Calculations with PBEsol in VASP 6.6.1 were carried out for 7 point defects in crystals that contain zinc, and the resulting maximum shift of a host atom, density of states near the Fermi level and outward shift of the neighbours are collected in the table.

```
crystal,crystal structure,defect,max. shift of a host atom (Å),DOS within 0.4 eV of the Fermi level (states/eV per atom),mean outward shift of neighbours (Å)
CaZn2Sb2,P-3m1,"Zn vacancy, cell of 29 atoms",0.17,0.20,-0.117
ZnAu,CsCl type,"Au vacancy, cell of 31 atoms",0.09,0.24,-0.089
Li4ZnRh2Pb,R3m,"Li vacancy (site 4 of 4), cell of 31 atoms",0.28,0.36,-0.063
ZrZn2,cubic Laves,"Zn-on-Zr antisite, cell of 24 atoms",0.13,0.75,0.002
ZnSiSbAs,R3m,"As vacancy, cell of 27 atoms",0.53,0.16,0.026
ZnSnAs2,R3m,"Zn-on-As antisite (next to 1 Sn and 3 Zn), cell of 28 atoms",0.43,0.21,0.029
Li2ZnPd4Sn,R-3m,"Sn-on-Zn antisite, cell of 32 atoms",0.08,0.39,0.060
```

The largest maximum shift of a host atom in the table is found for the As vacancy in ZnSiSbAs (0.53 Å), and the smallest maximum shift of a host atom for the Sn-on-Zn antisite in Li2ZnPd4Sn (0.08 Å). Where a crystal has a larger maximum shift of a host atom than another, its density of states near the Fermi level is in most cases lower. A counterexample is given by the Li vacancy in Li4ZnRh2Pb and the Zn vacancy in CaZn2Sb2. Although the Li vacancy in Li4ZnRh2Pb has the larger maximum shift of a host atom (0.28 Å against 0.17 Å), a higher density of states near the Fermi level is obtained for it (0.36 states/eV per atom against 0.20 states/eV per atom).